## Outward shift of the neighbours and maximum shift of a host atom for a set of point defects in crystals that contain selenium

Data: outward shift of the neighbours and maximum shift of a host atom of 10 point defects in crystals that contain selenium, each value calculated in SevenNet with SevenNet-l3i5+D3(BJ).

| crystal | crystal structure | defect | mean outward shift of neighbours (Å) | max. shift of a host atom (Å) |
|---|---|---|---|---|
| GaInSeS | – | S vacancy, sheet, cell of 35 atoms | −0.20 | 0.24 |
| Cd4Te3Se | P3m1 | Se vacancy, cell of 31 atoms | −0.30 | 1.18 |
| Al4Se3S | P3m1 | Se vacancy (site 3 of 3), cell of 31 atoms | −0.08 | 0.09 |
| Mo4Se7S | P3m1 | Mo vacancy (site 2 of 4), cell of 35 atoms | −0.08 | 0.09 |
| Mo2TeSeS2 | P3m1 | Se vacancy, cell of 23 atoms | 0.10 | 0.10 |
| Sb6Te5Se4 | Cm | Te-on-Se antisite (site 2 of 4), cell of 30 atoms | 0.09 | 0.12 |
| Mo2SeS3 | P3m1 | S vacancy (site 3 of 3), cell of 23 atoms | 0.08 | 0.08 |
| InSe | P6_3/mmc | Se vacancy, −4.5% biaxial strain in the (0001) plane, cell of 31 atoms | −0.18 | 0.20 |
| MgZn6Te2Se5 | R3m | Zn vacancy (site 2 of 6), cell of 41 atoms | −0.33 | 0.34 |
| Se | P3_121 | Se vacancy, −1% biaxial strain in the (0001) plane, cell of 26 atoms | −0.59 | 0.62 |

In most cases, a crystal whose outward shift of the neighbours is larger has a smaller maximum shift of a host atom. An exception: the Te-on-Se antisite in Sb6Te5Se4, with a larger outward shift of the neighbours than the Se vacancy in Al4Se3S (0.09 Å against −0.08 Å), has a maximum shift of a host atom of 0.12 Å, which is larger than the 0.09 Å of the Se vacancy in Al4Se3S. For the 5 crystals that contain sulfur, the maximum shift of a host atom averages 0.12 Å, compared with 0.49 Å for all others.